Films with (111) faces compared by work function, surface energy, mean nearest-neighbour distance and density of states near the Fermi level

Using VASP 6.6.1 and the PBEsol method, we computed the work function, surface energy, mean nearest-neighbour distance and density of states near the Fermi level for 8 films with (111) faces, and the table gathers them in one place.

| crystal | crystal structure | film | work function (eV) | surface energy (J/m²) | mean nearest-neighbour distance (Å) | DOS within 0.2 eV of the Fermi level (states/eV per atom) |
|---|---|---|---|---|---|---|
| Pt(111) | fcc | 15.9 Å | 5.801 | 1.9 | 2.7621 | 1.876 |
| Co(111) | fcc | 14.0 Å | 5.167 | 2.5 | 2.4166 | 1.091 |
| Fe3Ni(111) | Cu3Au type | 6.1 Å | 5.053 | 2.6 | 2.4539 | 1.152 |
| TaCo3(111) | Cu3Au type | 10.5 Å | 5.008 | 3.1 | 2.4878 | 1.398 |
| Rh2P(111) | antifluorite | 9.5 Å | 4.618 | 1.8 | 2.3598 | 0.431 |
| ScPd3(111) | Cu3Au type | 6.8 Å | 4.595 | 1.8 | 2.7494 | 0.646 |
| Be2B(111) | antifluorite | 10.6 Å | 4.574 | 2.0 | 1.9421 | 0.306 |
| Zr(111) | fcc | 10.3 Å | 4.358 | 1.7 | 3.0472 | 1.586 |

Crystals with a higher density of states near the Fermi level tend to have a larger mean nearest-neighbour distance as well. Compare Fe3Ni(111) and ScPd3(111): the density of states near the Fermi level is higher for Fe3Ni(111) (1.152 states/eV per atom, against 0.646 states/eV per atom), while the mean nearest-neighbour distance is smaller (2.4539 Å, against 2.7494 Å). The largest mean nearest-neighbour distance belongs to Zr(111) (3.0472 Å), while Be2B(111) has the smallest (1.9421 Å).